## A table of crystals of space group P-62m with their density and lattice parameter a

For 8 crystals of space group P-62m, the density and lattice parameter a were calculated with PBE+D3(BJ), using GPAW, and are collected in the table that follows.

| crystal | density (g/cm³) | a (Å) |
|---|---|---|
| Hf2Br3Cl3 | 5.123 | 6.60 |
| AlB5P6 | 2.264 | 5.77 |
| AlB5As6 | 3.969 | 6.06 |
| InB5P6 | 2.904 | 5.84 |
| AlB5Sb6 | 4.941 | 6.64 |
| Al3B3Sb2PN3 | 3.908 | 5.81 |
| ScB5P6 | 2.545 | 5.89 |
| BaCl2 | 3.980 | 8.07 |

On the whole, crystals with a larger lattice parameter a also have a higher density. The tendency does not hold in every case. Compare ScB5P6 and Al3B3Sb2PN3: the former has the larger lattice parameter a (5.89 Å against 5.81 Å), but its density is lower (2.545 g/cm³ against 3.908 g/cm³).

The tendency also fails for BaCl2 compared with Hf2Br3Cl3. The lattice parameter a of BaCl2 is larger, 8.07 Å as opposed to 6.60 Å, yet BaCl2 has the lower density, 3.980 g/cm³ as against 5.123 g/cm³. If we separate the 4 crystals that contain phosphorus from the rest, we find a mean density of 2.905 g/cm³ for them and of 4.503 g/cm³ for the others. Consider the series AlB5P6 2.264 g/cm³, AlB5As6 3.969 g/cm³, AlB5Sb6 4.941 g/cm³. Only one element is exchanged, moving down a group, and the density increases with every step. The density is highest for Hf2Br3Cl3, which reaches 5.123 g/cm³, and lowest for AlB5P6, which has 2.264 g/cm³.